Results for nitrogen vacancies: maximum shift of a host atom and defect formation energy

For 15 nitrogen vacancies, the maximum shift of a host atom and defect formation energy were calculated with PET-OMat-S using UPET, and the results are given below.

| crystal | crystal structure | defect | max. shift of a host atom (Å) | defect formation energy (eV) |
|---|---|---|---|---|
| Hf2NbN3 | Immm | N vacancy (site 1 of 2), cell of 29 atoms | 0.0 | 2.9 |
| Al3Ga2InN6 | P3m1 | N vacancy (site 4 of 6), cell of 35 atoms | 0.1 | 2.5 |
| YIn3N4 | Pm-3m | N vacancy (next to 4 In and 2 Y), cell of 31 atoms | 0.1 | 1.2 |
| AlGa2N3 | Imm2 | N vacancy (next to 2 Al and 2 Ga), cell of 29 atoms | 0.1 | 3.5 |
| Ti5C2N3 | C2/m | N vacancy (site 2 of 2), cell of 29 atoms | 0.1 | 2.7 |
| ScAlN2 | P3m1 | N vacancy (next to 1 Al and 3 Sc), cell of 35 atoms | 0.1 | 3.4 |
| V6WN7 | R-3 | N vacancy (next to 6 V), cell of 27 atoms | 0.2 | 1.0 |
| Al4GaInN6 | Cm | N vacancy (site 3 of 6), cell of 35 atoms | 0.1 | 3.9 |
| Hf4CN3 | R-3m | N vacancy (site 2 of 2), cell of 31 atoms | 0.0 | 3.6 |
| ZrHf5N6 | P-6m2 | N vacancy (site 2 of 3), cell of 47 atoms | 0.0 | 3.5 |
| Zr3CN | R3c | N vacancy, cell of 29 atoms | 0.1 | 3.7 |
| YSc2N3 | P4/mmm | N vacancy (next to 6 Sc), cell of 47 atoms | 0.1 | 3.3 |
| Cs2CdFeC6N6 | Fm-3m | N vacancy, cell of 31 atoms | 0.8 | 4.0 |
| HfTi4N5 | C2/m | N vacancy (next to 2 Hf and 4 Ti), cell of 29 atoms | 0.1 | 3.1 |
| Sc4AlN5 | R-3m | N vacancy (site 2 of 3), cell of 39 atoms | 0.1 | 3.8 |

No clear relation between the defect formation energy and the maximum shift of a host atom is seen in this table. Among the listed crystals, the defect formation energy of the N vacancy in Cs2CdFeC6N6 is highest and that of the N vacancy in V6WN7 is lowest, with 4.0 eV and 1.0 eV respectively.

Only neutral defects are included, and their energies are taken relative to the pure elements with which atoms are exchanged.